Using VASP 6.6.1 and revPBE, we calculated the work function and density of states near the Fermi level of 6 films that contain silicon, and the table that follows lists them for each crystal. The structures entering these calculations come from an earlier relaxation with LDA.

| crystal | crystal structure | film | work function (eV) | DOS within 0.2 eV of the Fermi level (states/eV per atom) |
|---|---|---|---|---|
| TaW3Si3Ge2(100) | – | 12 Å, Ta at the surface | 3.4 | 0.384 |
| ZrTiSi2(010) | P2_1/m | 3.7 Å | 3.9 | 0.697 |
| PtW3Si3Ge2(100) | – | 12 Å, Pt at the surface | 4.5 | 0.555 |
| VW3Si3Ge2(100) | – | 12 Å, V at the surface | 3.7 | 0.475 |
| W3Si4Ge2(100) | – | 12 Å, Si at the surface | 4.6 | 0.413 |
| Ta2Si(101) | I4/mcm | 9.7 Å | 3.9 | 0.799 |

The work function is largest for W3Si4Ge2(100), at 4.6 eV, and smallest for TaW3Si3Ge2(100), at 3.4 eV. If you compare the work function with the density of states near the Fermi level, you will not find a consistent pattern in this table.